Density and mean nearest-neighbour distance across crystals of space group Pm

This entry covers 13 crystals of space group Pm. Their density and mean nearest-neighbour distance come from PET-OMat-S calculations run in UPET. Keep in mind that the mean atomic mass comes straight from the formula, not from the calculations.

| crystal | density (g/cm³) | mean nearest-neighbour distance (Å) | mean atomic mass (u) |
|---|---|---|---|
| FeCo2PdB4 | 7.9 | 1.968 | 40 |
| Co3PdGe4 | 8.4 | 2.376 | 72 |
| Al2Ga2AsN3 | 4.7 | 1.994 | 39 |
| AlGa2InSb4 | 5.0 | 2.714 | 96 |
| GeC | 5.5 | 1.818 | 42 |
| MnCo2Ni6Pd3 | 9.5 | 2.504 | 70 |
| Co2Ni2SiGe | 8.3 | 2.328 | 56 |
| Si2GeSnC4 | 5.0 | 1.936 | 37 |
| NiPd2PtGe4 | 9.8 | 2.472 | 95 |
| HfTiCN | 9.4 | 2.171 | 63 |
| ZrHf2CN2 | 11.1 | 2.280 | 81 |
| ZrCu2PbTe4 | 6.9 | 2.688 | 117 |
| Pd8Si3Ge | 9.5 | 2.442 | 84 |

- The mean nearest-neighbour distance mostly rises along with the mean atomic mass.
- It does not hold for GeC and Al2Ga2AsN3. Here the crystal with the higher mean atomic mass, GeC (42 u against 39 u), is also the one whose mean nearest-neighbour distance is smaller (1.818 Å against 1.994 Å).
- The largest mean nearest-neighbour distance belongs to AlGa2InSb4, and the smallest to GeC.